## Crystals that contain tantalum: Drude plasma energy, density, mean nearest-neighbour distance and product of resistivity and mean free path

This table holds 6 crystals that contain tantalum. For each one it gives the Drude plasma energy, density, mean nearest-neighbour distance and product of resistivity and mean free path, as calculated with PBEsol in VASP.

```
crystal	structure	Drude plasma energy (eV)	density (g/cm³)	mean nearest-neighbour distance (Å)	resistivity × mean free path (×10⁻¹⁶ Ω m²)
TiTaC	R3m	4.6	10.1	2.12	10.1
TaVMoC2	R3m	5.5	10.4	2.10	8.0
HfTaC2	P4/mmm	6.6	13.8	2.25	9.7
Ta2CuRu	I4/mmm	5.7	14.6	2.75	8.0
HfTa2CN2	P3m1	8.2	14.6	2.20	6.7
TaW3	Cu3Au type	7.1	18.4	2.86	5.2
```

The density ranges from 10.1 g/cm³ for TiTaC to 18.4 g/cm³ for TaW3. In most cases, a crystal with a higher density has a smaller product of resistivity and mean free path. This is a tendency, not a law. Compare HfTaC2 and TaVMoC2: density 13.8 g/cm³ and 10.4 g/cm³, product of resistivity and mean free path 9.7 ×10⁻¹⁶ Ω m² and 8.0 ×10⁻¹⁶ Ω m². Here the crystal with the higher density has the larger product of resistivity and mean free path, against the trend.